### Defect formation energy and density of states near the Fermi level of point defects in crystals that contain molybdenum

The defect formation energy and density of states near the Fermi level shown here for 10 point defects in crystals that contain molybdenum are calculated values. VASP was used, with PBEsol as the method.

```
crystal	crystal structure	defect	defect formation energy (eV)	DOS within 0.4 eV of the Fermi level (states/eV per atom)
Pt2Mo	Immm	Mo vacancy, cell of 26 atoms	1.720	0.67
Ru6WMo	P-6m2	W-on-Ru antisite (site 2 of 2), cell of 24 atoms	0.459	0.89
TaMoN2	P-3m1	C interstitial, cell of 37 atoms	6.166	0.37
Be2Mo	P6_3/mmc	Mo vacancy, cell of 35 atoms	3.118	0.31
TiNb2MoN4	P-3m1	Mo vacancy, cell of 31 atoms	1.872	0.39
Nb2W3Mo2	R3m	W-on-Mo antisite (next to 4 Nb and 4 W), cell of 28 atoms	0.085	0.46
AlPtMo6	Pm-3	Al-on-Pt antisite, cell of 32 atoms	0.091	0.67
NbAl10Mo	P312	Al vacancy (site 3 of 5), cell of 35 atoms	2.117	0.34
W3MoSi8	P2/m	W-on-Si antisite (site 3 of 4), cell of 24 atoms	4.009	0.33
HfMoCN	P3m1	N vacancy, cell of 35 atoms	3.838	0.42
```

A tendency can be seen for the density of states near the Fermi level to be lower in crystals whose defect formation energy is higher. An exception is found for the C interstitial in TaMoN2 and the Mo vacancy in Be2Mo: the defect formation energy of the C interstitial in TaMoN2 is higher (6.166 eV against 3.118 eV), yet its density of states near the Fermi level is higher (0.37 states/eV per atom against 0.31 states/eV per atom). Another exception is given by the W-on-Ru antisite in Ru6WMo and the W-on-Mo antisite in Nb2W3Mo2. The higher defect formation energy is found for the W-on-Ru antisite in Ru6WMo (0.459 eV against 0.085 eV), but its density of states near the Fermi level of 0.89 states/eV per atom is higher than the 0.46 states/eV per atom of the W-on-Mo antisite in Nb2W3Mo2. All defects are taken as neutral. Their energies are given for atoms exchanged with the pure elements.